**Point defects in crystals that contain arsenic: maximum shift of a host atom, outward shift of the neighbours and defect formation energy**

Here are 12 point defects in crystals that contain arsenic. For each one the table gives the maximum shift of a host atom, outward shift of the neighbours and defect formation energy. These are calculated values, from MACE-MPA-0 runs in MACE.

| crystal | crystal structure | defect | max. shift of a host atom (Å) | mean outward shift of neighbours (Å) | defect formation energy (eV) |
|---|---|---|---|---|---|
| Ga4AsN3 | P-43m | N vacancy, cell of 31 atoms | 0.451 | 0.0 | 0.47 |
| Al5GaSb4As2 | C2 | Al vacancy (site 5 of 5), cell of 35 atoms | 0.375 | -0.2 | 1.91 |
| In4As3P | R3m | In vacancy (site 4 of 4), cell of 31 atoms | 0.316 | -0.3 | 2.02 |
| Al2Ga2InAs5 | R3m | Ga vacancy (site 2 of 2), cell of 29 atoms | 0.292 | -0.2 | 2.76 |
| MgSiAs2 | I-42d | Mg-on-Si antisite, cell of 32 atoms | 0.234 | 0.2 | 0.49 |
| FeAgAs | P4/nmm | Ag-on-As antisite, cell of 24 atoms | 0.174 | 0.1 | 1.72 |
| Ga2InSb2As | P3m1 | Sb-on-As antisite, cell of 24 atoms | 0.156 | 0.1 | 0.11 |
| AlInAs2 | Ima2 | Al-on-In antisite (site 1 of 2), cell of 32 atoms | 0.150 | -0.1 | -0.41 |
| AlGaSbAs | P3m1 | As-on-Sb antisite, cell of 36 atoms | 0.148 | -0.1 | -0.49 |
| GaAlAs2 | P3m1 | Al-on-As antisite (next to 3 Al and 1 Ga), −0.8% biaxial strain in the (0001) plane, cell of 36 atoms | 0.099 | 0.1 | 2.39 |
| Al3GaAs2P2 | Pm | As-on-P antisite (next to 3 Al and 1 Ga), cell of 32 atoms | 0.074 | 0.1 | 0.29 |
| ZrAs | P6_3/mmc | As vacancy (site 2 of 2), cell of 31 atoms | 0.063 | 0.1 | 3.62 |

Sorting by outward shift of the neighbours does not sort by defect formation energy. In this set they seem unrelated. Of all the crystals here, the As vacancy in ZrAs has the highest defect formation energy: 3.62 eV. At the other end sits the As-on-Sb antisite in AlGaSbAs, with -0.49 eV. We treat neutral defects only. Their energies refer to exchange of atoms with the pure elements.